Computed ionisation energy, electron affinity and band gap for films that contain oxygen

The table lists the calculated ionisation energy, electron affinity and band gap of 7 films that contain oxygen. All values were obtained with PBEsol+U in VASP. Prior to these calculations, all structures had been relaxed with PBE.

| crystal | crystal structure | film | ionisation energy (eV) | electron affinity (eV) | band gap (eV) |
|---|---|---|---|---|---|
| TiSiO4(100) | Cmmm | 6.3 Å | 7.9 | 4.259 | 3.7 |
| TiSnO4(100) | I-4m2 | 3.9 Å | 7.8 | 5.004 | 2.8 |
| VAlO4(100) | I-4m2 | 5.5 Å | 7.4 | 6.112 | 1.2 |
| ZnSn2O5(001) | Cmcm | 15.6 Å | 6.6 | 5.874 | 0.7 |
| TiO2(001) | I4_1/amd | 12.1 Å | 6.2 | 4.459 | 1.7 |
| MgZnO2(110) | P4/mmm | 4.3 Å | 5.3 | 3.376 | 1.9 |
| TiWO4(001) | P2_1/c | 9.9 Å | 5.0 | 4.671 | 0.3 |

The band gap is largest for TiSiO4(100) (3.7 eV) and smallest for TiWO4(001) (0.3 eV). The band gaps and ionisation energies in the table are broadly correlated: crystals with a larger band gap mostly show a higher ionisation energy. An exception to this trend is MgZnO2(110): its band gap is larger than that of VAlO4(100) (1.9 eV vs 1.2 eV), yet its ionisation energy is lower (5.3 eV vs 7.4 eV).